**Crystals of space group P-3m1 that contain silicon and their calculated density, lattice parameter a and density of states near the Fermi level**

For 9 crystals of space group P-3m1 that contain silicon, the density, lattice parameter a and density of states near the Fermi level were obtained from LDA calculations carried out in GPAW 26.7.0, and the results are compiled below.

| crystal | density (g/cm³) | a (Å) | DOS within 0.2 eV of the Fermi level (states/eV per atom) |
|---|---|---|---|
| Ta3SiC2 | 13.1 | 3.06 | 0.451 |
| Ta3SiB2 | 12.5 | 3.23 | 0.371 |
| Ta3SiGe2 | 11.7 | 3.62 | 0.667 |
| Co2NiSi6 | 5.1 | 3.75 | 0.215 |
| Si2Sn | 4.1 | 3.99 | 0.289 |
| YAl2Si2 | 3.4 | 4.14 | 0.323 |
| SrAl2Si2 | 3.0 | 4.15 | 0.152 |
| Si2C | 2.6 | 3.46 | 0.230 |
| CaAl2Si2 | 2.5 | 4.10 | 0.147 |

With 0.667 states/eV per atom, the density of states near the Fermi level of Ta3SiGe2 is the highest in the set. The lowest density of states near the Fermi level, 0.147 states/eV per atom, is calculated for CaAl2Si2. As a general tendency, crystals whose density of states near the Fermi level is higher also have a higher density. One counterexample is found in YAl2Si2, whose density of states near the Fermi level is higher than that of Co2NiSi6 (0.323 states/eV per atom against 0.215 states/eV per atom) while its density is lower (3.4 g/cm³ against 5.1 g/cm³). When the crystals are divided according to whether they contain tantalum, mean densities of states near the Fermi level of 0.496 states/eV per atom (for the 3 that do) and 0.226 states/eV per atom (for the others) are obtained. It is known that LDA tends to give slightly smaller volumes than measured, and hence slightly high densities.